The table brings together 13 crystals that contain zinc and their density and formation energy, every figure the result of a calculation with MACE-MPA-0+D3(BJ), run in MACE.

```
crystal,structure,density (g/cm³),formation energy (eV/atom)
La2HfZnO6,Fm-3m,7.84,-3.125
Mg5ZnO6,Cmmm,4.15,-2.728
ZnAl2SiO6,P-3m1,3.98,-2.537
SrLaZnSbO6,F-43m,6.60,-2.497
Mg2Zn3O5,C2/m,5.55,-2.085
MgZn4O5,I4/mmm,6.16,-1.781
Zn2GeSn2O8,C2/m,5.88,-1.695
MgZnSeS,P3m1,3.68,-1.023
ZnGa2S4,R-3m,3.95,-0.763
ZnAl2SnN4,Pm,5.04,-0.756
Zn2Pb3SeS4,R3m,7.01,-0.545
MgZnCdTe3,P6_3mc,5.00,-0.499
ZnSnAsP,I2_12_12_1,5.05,-0.155
```

Plotting the density against the formation energy for these crystals would give a scatter with no clear trend.